Calculated band gaps of crystals of three elements

For 8 crystals of three elements, the band gaps were calculated with HSE06 in VASP, and the results are collected in the following table. Relaxation of the crystal structures had been carried out with r2SCAN before the present calculations were made. Unlike the other quantities, the mean atomic mass follows from the formula and is not a calculated result.

```
crystal          structure  band gap (eV)  mean atomic mass (u)
Zr3HfO8               Pmm2            5.8                  48.3
HfTiO4              Pmc2_1            4.3                  48.4
Rb2TiCl6             Fm-3m            3.5                  47.9
CaZn3O4               R-3m            3.3                  37.5
RbHgF3    cubic perovskite            2.3                  68.6
InCuO2                R-3m            1.7                  52.6
HfSnS4          I2_12_12_1            1.4                  70.9
Cu5AgSn2              Pmm2            0.0                  82.9
```

A tendency is seen for the band gap to decrease as the mean atomic mass increases: crystals with a higher mean atomic mass mostly show a smaller band gap. The tendency does not hold for Zr3HfO8 and CaZn3O4. Here Zr3HfO8 has the higher mean atomic mass (48.3 u, against 37.5 u for CaZn3O4), but its band gap, 5.8 eV, is larger than the 3.3 eV found for CaZn3O4. Of the crystals listed, 4 contain oxygen. Their mean band gap is 3.8 eV, against 1.8 eV for the others. The values of the band gap extend from 0.0 eV, obtained for Cu5AgSn2, up to 5.8 eV, obtained for Zr3HfO8.